# Gap between filled and empty levels and change in volume per atom of point defects in crystals that contain barium

The table lists gap between filled and empty levels and change in volume per atom for 6 point defects in crystals that contain barium. All values were calculated with rev-vdW-DF2 in CP2K.

```
crystal    crystal structure                      defect  gap between filled and empty levels (eV)  change in volume (%)
Ba2ZrSnO6             P4/mmm  Sb-doped, cell of 40 atoms                                     0.000                   1.2
Ba2HfTiO6              Fm-3m  Zr-doped, cell of 40 atoms                                     2.296                   0.5
BaB6                   Pm-3m  Sr-doped, cell of 28 atoms                                     0.000                  -1.4
BaSi2                   Pnma  Pd-doped, cell of 24 atoms                                     0.102                  -1.7
BaH2                    Pnma  Sr-doped, cell of 24 atoms                                     2.804                  -2.5
BaTiO3                  Amm2   Y-doped, cell of 40 atoms                                     0.000                  -2.8
```

Between the gap between filled and empty levels and the change in volume per atom, this table shows no clear connection.